The mean nearest-neighbour distance and formation energy of crystals of three elements

Using LDA in CP2K 2026.2, we calculated the mean nearest-neighbour distance and formation energy of 19 crystals of three elements, and the results are collected in the table below.

```
crystal           mean nearest-neighbour distance (Å)  formation energy (eV/atom)
Ga3AsP2 (Imm2)                                 2.3523                     −0.3915
GaNO4 (I-4)                                    1.4493                     −0.9291
Sc2Ti2O7 (C2/m)                                1.8549                     −3.6232
Sb4Se3S3 (P2/m)                                2.7168                     −0.2493
Tl2BiSb (P4/mmm)                               3.3083                      0.0423
TiNiSi2 (Pmmn)                                 2.3422                     −0.5413
ZrSn3O8 (I-42m)                                1.9956                     −2.2583
In4As3P (Pmm2)                                 2.5771                     −0.2072
TiVC2 (P4/mmm)                                 2.0797                     −0.7300
AlIn3Sb4 (Pmmm)                                3.0288                      0.0985
Ga2AsP (I-42d)                                 2.3662                     −0.3768
GaInS2 (P3m1)                                  2.4137                     −0.6718
Zr2TiO6 (P-3m1)                                2.0890                     −3.5818
TiSiTe2 (Pmm2)                                 2.6697                     −0.2059
Ga4Sb3As (R3m)                                 2.5501                     −0.1677
Cd2SeS (Cm)                                    2.5416                     −0.5931
In3SbAs2 (I-4m2)                               2.6599                     −0.1582
As4Te3S3 (C2/m)                                2.5732                     −0.0715
Mg7Te6Se (R-3m)                                2.9160                     −0.8471
```

On the whole, crystals with a higher formation energy also have a larger mean nearest-neighbour distance, though the rule is not strict. One pair that breaks the pattern is Ga2AsP and Mg7Te6Se. Although Ga2AsP has a higher formation energy (−0.3768 eV/atom, compared with −0.8471 eV/atom for Mg7Te6Se), its mean nearest-neighbour distance is smaller (2.3662 Å, compared with 2.9160 Å). A further exception comes from As4Te3S3 and Sb4Se3S3. The formation energy of As4Te3S3 is higher, −0.0715 eV/atom compared with −0.2493 eV/atom, but its mean nearest-neighbour distance of 2.5732 Å is smaller than the 2.7168 Å found for Sb4Se3S3. If the table is split in two, the 4 crystals that contain oxygen average −2.5981 eV/atom in formation energy, while the remaining ones average −0.3380 eV/atom. The formation energy spans the range from −3.6232 eV/atom for Sc2Ti2O7 to 0.0985 eV/atom for AlIn3Sb4.